Below are calculated values for 13 crystals that contain arsenic. The table gives the Young's modulus, mean nearest-neighbour distance and transverse speed of sound, computed with r2SCAN in the unnamed code.

```
crystal,Young's modulus (GPa),mean nearest-neighbour distance (Å),transverse speed of sound (km/s)
FeAs2 (Pnnm),297.29,2.3603,4.09
In3BAs2P2 (R3m),80.95,2.3677,2.49
Fe3As (Pm-3n),173.43,2.3810,2.87
ZnGa2SiAs4 (I-42m),118.91,2.3994,3.10
AlGaIn2AsP3 (Cm),103.60,2.4401,3.06
AlAs (zinc blende),112.61,2.4586,3.49
Ga2SbAs (Pmc2_1),97.99,2.5078,2.70
Al2In2SbAs3 (Pm),84.75,2.5258,2.63
MnInAsSe (R3m),56.65,2.5735,2.08
In4As3P (Amm2),77.52,2.6041,2.38
InAs (wurtzite),72.17,2.6431,2.26
SrTaNiAs2 (I-4m2),72.70,2.6658,1.88
Th4As3P (Im-3m),98.66,3.1429,1.89
```

The mean nearest-neighbour distance ranges from 2.3603 Å for FeAs2 to 3.1429 Å for Th4As3P. The mean nearest-neighbour distance and the transverse speed of sound tend to move in opposite directions. A larger mean nearest-neighbour distance usually comes with a lower transverse speed of sound. Compare AlAs with In3BAs2P2. The mean nearest-neighbour distance is 2.4586 Å for AlAs and 2.3677 Å for In3BAs2P2. The transverse speed of sound is 3.49 km/s for AlAs and 2.49 km/s for In3BAs2P2, so it is higher for the crystal with the larger mean nearest-neighbour distance.